Films that contain sulfur: electron affinity, band gap and ionisation energy

For 11 films that contain sulfur, the table gives the electron affinity, band gap and ionisation energy as calculated with MS2 in VASP 6.6.1. Before these calculations, the structures had been relaxed with another method, PBEsol.

```
crystal          crystal structure                     film  electron affinity (eV)  band gap (eV)  ionisation energy (eV)
KLiZnS2(100)                 I-4m2                    5.9 Å                     2.9           1.63                   4.565
Sn2SeS(11-20)                 R-3m                    8.3 Å                     3.8           0.82                   4.630
Pb5SeS4(11-20)                R-3m                    8.4 Å                     3.3           1.39                   4.712
RuS2(110)                     Pa-3                    7.9 Å                     4.5           0.36                   4.868
SnS(010)                      Pnma                    6.0 Å                     4.3           0.68                   4.971
MgS(001)                 rock salt                   12.9 Å                     2.4           3.28                   5.683
K4TeC4S3N4(010)                  –  13 Å, Te at the surface                     1.7           4.04                   5.734
K4C4S3N4O(010)                   –   13 Å, O at the surface                     1.0           4.78                   5.793
Cd3Se2S(10-10)                   –   11 Å, S at the surface                     4.4           1.59                   5.992
Zr3S2O4(100)                     –    8 Å, S at the surface                     5.1           1.70                   6.814
SiS2(110)                    I-42d                   13.3 Å                     4.2           2.77                   6.968
```

For the band gap, the extremes are K4C4S3N4O(010) at 4.78 eV and RuS2(110) at 0.36 eV. A larger band gap mostly goes with a smaller electron affinity in this table. Zr3S2O4(100) goes against this tendency. Its band gap is larger than that of Sn2SeS(11-20) (1.70 eV against 0.82 eV), yet its electron affinity, 5.1 eV, is larger than the 3.8 eV of Sn2SeS(11-20). Compare SiS2(110) and KLiZnS2(100) as well. The band gap of SiS2(110) (2.77 eV) is larger than that of KLiZnS2(100) (1.63 eV), while the electron affinity of SiS2(110) is larger, with 4.2 eV against 2.9 eV. Splitting the table, the 3 crystals that contain potassium give a mean band gap of 3.48 eV and the remaining ones 1.57 eV.